### Calculated density of states near the Fermi level and maximum atomic spin moment of iron vacancies

This table holds 10 iron vacancies. Its columns give the density of states near the Fermi level and maximum atomic spin moment. All values came from PBE calculations in VASP.

| crystal | crystal structure | defect | DOS within 0.4 eV of the Fermi level (states/eV per atom) | max. spin moment of an atom (μB) |
|---|---|---|---|---|
| Fe2Ni3 | R-3m | Fe vacancy, cell of 34 atoms | 1.2 | 2.611 |
| FeCo4 | I4/mmm | Fe vacancy, cell of 24 atoms | 1.1 | 2.670 |
| FeTe | NiAs type | Fe vacancy, cell of 31 atoms | 1.0 | 2.252 |
| FePt | R-3m | Fe vacancy, cell of 31 atoms | 1.0 | 2.945 |
| AlFe2Co | P4/mmm | Fe vacancy, cell of 31 atoms | 0.9 | 2.484 |
| Fe3N | P6_322 | Fe vacancy, cell of 23 atoms | 0.9 | 2.172 |
| ScFeGe | P-62m | Fe vacancy, cell of 26 atoms | 0.9 | 2.042 |
| BaHfFe2Si2 | P4mm | Fe vacancy, cell of 23 atoms | 0.8 | 0.234 |
| Fe3Ge | Cu3Au type | Fe vacancy, cell of 31 atoms | 0.8 | 2.243 |
| ZnFeNiO4 | Imma | Fe vacancy, cell of 27 atoms | 0.5 | 1.749 |

- The Fe vacancy in FePt had the largest maximum atomic spin moment in the table, 2.945 μB. The Fe vacancy in BaHfFe2Si2 had the smallest, 0.234 μB.
- A higher density of states near the Fermi level generally went with a larger maximum atomic spin moment. This was a tendency, not a strict rule.
- The tendency failed for the Fe vacancy in Fe2Ni3 and the Fe vacancy in FePt. The Fe vacancy in Fe2Ni3 had a higher density of states near the Fermi level (1.2 states/eV per atom against 1.0 states/eV per atom). But its maximum atomic spin moment of 2.611 μB was smaller than the 2.945 μB of the Fe vacancy in FePt.